# Band gap and mean nearest-neighbour distance of crystals that contain zinc

Calculations with revPBE+D3 in SIESTA 5.4.2 were carried out for 8 crystals that contain zinc. The table lists the resulting band gap and mean nearest-neighbour distance.

| crystal | band gap (eV) | mean nearest-neighbour distance (Å) |
|---|---|---|
| ZnHg3Se4 (P-43m) | 0.0 | 2.518 |
| Zn3Hg2Te4Se (Imm2) | 0.6 | 2.644 |
| ZnCdTe2 (P-4m2) | 1.1 | 2.715 |
| Zn3CdSe4 (Pm) | 1.3 | 2.486 |
| ZnSe (wurtzite) | 1.6 | 2.467 |
| MgZnO2 (R3m) | 1.8 | 1.999 |
| ZnBe2CdTe3Se (Cm) | 1.9 | 2.412 |
| ZnSiO3 (R32) | 3.3 | 1.850 |

A larger band gap mostly went together with a smaller mean nearest-neighbour distance. ZnCdTe2 and ZnHg3Se4 went against this trend. ZnCdTe2 had the larger band gap of the two (1.1 eV against 0.0 eV), yet its mean nearest-neighbour distance was larger: 2.715 Å against 2.518 Å.